For 12 point defects in crystals that contain tellurium, we calculated density of states near the Fermi level and substitution energy with rev-vdW-DF2, using Quantum ESPRESSO. The results are given in the following table.

| crystal | crystal structure | defect | DOS within 0.4 eV of the Fermi level (states/eV per atom) | substitution energy (eV) |
|---|---|---|---|---|
| PdPtTeS | R3m | P-doped, cell of 28 atoms | 0.48 | −0.09 |
| HfPtTe2S2 | Pm | Cl-doped, cell of 24 atoms | 0.28 | −0.47 |
| AlAgSb2Te5 | P3m1 | Sn-doped, cell of 36 atoms | 0.28 | 0.29 |
| TaWTe2Se2 | P3m1 | Br-doped, +2% biaxial strain in the (0001) plane, cell of 24 atoms | 0.28 | −0.53 |
| Pt2TeSeS2 | P3m1 | P-doped, cell of 24 atoms | 0.25 | 0.15 |
| GaGe2SbTe5 | P3m1 | Hg-doped, cell of 36 atoms | 0.37 | 0.38 |
| NbWTe2S2 | P-6m2 | Re-doped, cell of 24 atoms | 0.63 | 1.55 |
| WSnTe4 | P-6m2 | Bi-doped, cell of 24 atoms | 0.41 | 0.22 |
| TiWTe4 | P-6m2 | As-doped, cell of 24 atoms | 0.56 | 0.67 |
| AuGe2SbTe5 | P3m1 | Cd-doped, cell of 36 atoms | 0.49 | −0.45 |
| TiMoTe2S2 | P3m1 | P-doped, cell of 24 atoms | 0.53 | 1.32 |
| NbWTe3S | P3m1 | As-doped, cell of 24 atoms | 0.52 | 0.52 |

Among these crystals, Re-doped NbWTe2S2 has the highest substitution energy (1.55 eV), while Br-doped TaWTe2Se2 has the lowest (−0.53 eV). When the crystals are compared pairwise, the one with the higher density of states near the Fermi level mostly has the higher substitution energy too. An exception is found in Cd-doped AuGe2SbTe5 and Sn-doped AlAgSb2Te5. The density of states near the Fermi level is 0.49 states/eV per atom for Cd-doped AuGe2SbTe5 and 0.28 states/eV per atom for Sn-doped AlAgSb2Te5, so Cd-doped AuGe2SbTe5 has the higher density of states near the Fermi level, while its substitution energy, −0.45 eV, is lower than that of Sn-doped AlAgSb2Te5, 0.29 eV. Crystals that contain platinum, of which there are 3, show a mean substitution energy of −0.14 eV, while the other crystals average 0.44 eV.

The defect energies are for neutral defects, with atoms exchanged with the pure elements.